For 12 crystals of space group I4/mmm that contain arsenic, formation energy and lattice parameter a were computed using AM05 in SIESTA 5.4.2, and the results are collected below.

| crystal | formation energy (eV/atom) | a (Å) |
|---|---|---|
| Cs5Ca2As3 | -0.676 | 5.470 |
| BaZn2As2 | -0.663 | 4.100 |
| Cs4RbCa2As3 | -0.662 | 5.438 |
| LaFe2As2 | -0.646 | 3.983 |
| CsRb4Ca2As3 | -0.638 | 5.411 |
| Rb5Ca2As3 | -0.630 | 5.368 |
| SrCo2As2 | -0.609 | 3.932 |
| CaFe2As2 | -0.528 | 3.938 |
| Pb4As | 0.035 | 3.673 |
| Sn4As | 0.040 | 3.606 |
| Bi4As | 0.126 | 3.777 |
| AsP4 | 0.327 | 3.435 |

Sorting by formation energy puts the crystals roughly, but not strictly, in order of falling lattice parameter a. Compare CsRb4Ca2As3 with BaZn2As2. The formation energy of CsRb4Ca2As3 is -0.638 eV/atom, that of BaZn2As2 -0.663 eV/atom, and yet the lattice parameter a of CsRb4Ca2As3 (5.411 Å) is larger than that of BaZn2As2 (4.100 Å). Between Cs5Ca2As3 (-0.676 eV/atom) and AsP4 (0.327 eV/atom) lies the whole spread of formation energy in this table.